**Point defects in crystals that contain silicon and their calculated gap between filled and empty levels and maximum atomic spin moment**

Calculated values of the gap between filled and empty levels and maximum atomic spin moment are reported here for 17 point defects in crystals that contain silicon. All calculations used PBE0@PBE as implemented in GPAW. The crystal structures had been relaxed beforehand with PBE.

```
crystal,crystal structure,defect,gap between filled and empty levels (eV),max. spin moment of an atom (μB)
Si2GeO6,C2,"B-doped, cell of 36 atoms",1.4,0.16
Mg2SiGeN4,Pc,"Bi-doped, cell of 32 atoms",1.6,0.11
SiC,P6_3mc,16.7% Sb,1.8,0.23
SiSnC2,P3m1,"C interstitial, cell of 37 atoms",1.9,0.23
Si2GeN4,Pm,"Sb-doped, cell of 28 atoms",1.9,0.16
MgZnSi2N4,P2_1,12.5% C,2.2,0.20
LiSiNO,Pca2_1,"N vacancy, cell of 31 atoms",2.3,0.17
SiO2,P4_2/mnm,"P-doped, −3.6% biaxial strain in the (001) plane, cell of 24 atoms",2.5,0.33
Si3Ge3N8,Pm,6.25% C,2.6,0.23
SiGe5N8,Pm,"C-doped, cell of 28 atoms",2.8,0.25
ZrHfSi2O8,I-4m2,12.5% N,2.8,0.28
Si3GeSn2N8,Pm,6.25% C,2.8,0.25
Si3N4,P6_3/m,"N interstitial, cell of 29 atoms",3.0,0.16
Si5GeN8,I-4,"C-doped, cell of 28 atoms",3.0,0.23
Si3GeO8,P2/m,6.25% N,3.3,0.29
SiSn3O8,Cmmm,"N-doped, cell of 24 atoms",3.4,0.31
SnSiO4,C222_1,"Si vacancy, cell of 23 atoms",3.7,0.64
```

In general, the maximum atomic spin moment is larger where the gap between filled and empty levels is larger, although the trend is not strict. The tendency does not hold for the N interstitial in Si3N4 compared with SiC with 16.7% Sb. Although the gap between filled and empty levels of the N interstitial in Si3N4 is larger, 3.0 eV as opposed to 1.8 eV, its maximum atomic spin moment of 0.16 μB is smaller than the 0.23 μB of SiC with 16.7% Sb. A further exception concerns C-doped Si5GeN8 and P-doped SiO2. C-doped Si5GeN8 has the larger gap between filled and empty levels (3.0 eV against 2.5 eV), yet its maximum atomic spin moment (0.23 μB) is smaller than that of P-doped SiO2 (0.33 μB).